# Comparing formation energy, band gap and volume per atom in crystals that contain oxygen

The table below collects the formation energy, band gap and volume per atom for 8 crystals that contain oxygen, computed with vdW-DF-C09 in SIESTA 5.4.2. Unlike the other columns, the mean atomic mass follows from the formula alone.

\begin{tabular}{lrrrrr}
\hline
crystal & structure & formation energy (eV/atom) & band gap (eV) & mean atomic mass (u) & volume per atom (Å³) \\
\hline
MgSn5O6 & P4mm & -1.666 & 0.4 & 59 & 17.32 \\
ZrGe2SnO8 & C222 & -2.160 & 1.6 & 40 & 12.74 \\
ZrSnPb2O6 & P4mm & -2.155 & 2.4 & 72 & 14.27 \\
VMoO5 & I4mm & -2.148 & 0.0 & 32 & 16.35 \\
TiWO5 & Amm2 & -2.728 & 0.0 & 45 & 12.92 \\
MgSn3O4 & I4mm & -1.672 & 1.4 & 56 & 17.27 \\
NbCrO4 & I-4m2 & -2.494 & 0.0 & 35 & 11.83 \\
Al2GaInO6 & Cm & -2.490 & 2.3 & 33 & 10.90 \\
\hline
\end{tabular}

Of all the crystals here, MgSn5O6 gives the largest volume per atom, 17.32 Å³, and Al2GaInO6 the smallest volume per atom, 10.90 Å³. Most of the time, the crystal with the larger volume per atom is also the one with the higher formation energy. Not every pair fits. With 12.92 Å³, TiWO5 has a larger volume per atom than Al2GaInO6 (10.90 Å³), and still its formation energy of -2.728 eV/atom is lower than that of Al2GaInO6, -2.490 eV/atom. A pair worth pointing out is ZrGe2SnO8 and TiWO5, whose volume per atom is nearly equal at 12.74 Å³ and 12.92 Å³ while their formation energy clearly isn't, at -2.160 eV/atom and -2.728 eV/atom. On average, the 4 crystals that contain tin come to a volume per atom of 15.40 Å³, while the remaining crystals average 13.00 Å³.